Calculated band gap, ionisation energy and electron affinity are given here for 8 films that contain carbon. The method is SCAN, and the program is VASP. Before these calculations, all structures were relaxed with PBE.

| crystal | crystal structure | film | band gap (eV) | ionisation energy (eV) | electron affinity (eV) |
|---|---|---|---|---|---|
| SiGe2C3(010) | Cm | 6.4 Å | 0.4 | 4.9 | 4.51 |
| SiC2(11-20) | P3m1 | 5.9 Å | 0.5 | 5.2 | 4.69 |
| PbCO3(010) | Pnma | 7.9 Å | 3.9 | 7.2 | 3.25 |
| Si5Ge2C(100) | I-4 | 10.5 Å | 0.5 | 5.0 | 4.50 |
| SiC(11-20) | P-6m2 | 10.8 Å | 0.8 | 5.2 | 4.41 |
| Cs2TeC2SN2(100) | – | 8 Å, Te at the surface | 4.1 | 5.4 | 1.27 |
| CsCSN(100) | – | 8 Å, S at the surface | 4.6 | 5.7 | 1.03 |
| MgC2(001) | I4/mmm | 14.1 Å | 2.6 | 7.1 | 4.46 |

Crystals with a higher ionisation energy mostly have a larger band gap as well. The rule has exceptions. One exception is PbCO3(010). Its ionisation energy of 7.2 eV exceeds the 5.7 eV of CsCSN(100). Its band gap, 3.9 eV, is nevertheless smaller than the 4.6 eV of CsCSN(100). The mean ionisation energy is 5.1 eV for crystals that contain silicon. There are 4 of them. The remaining crystals average 6.3 eV. The ionisation energy ranges from 4.9 eV for SiGe2C3(010) to 7.2 eV for PbCO3(010).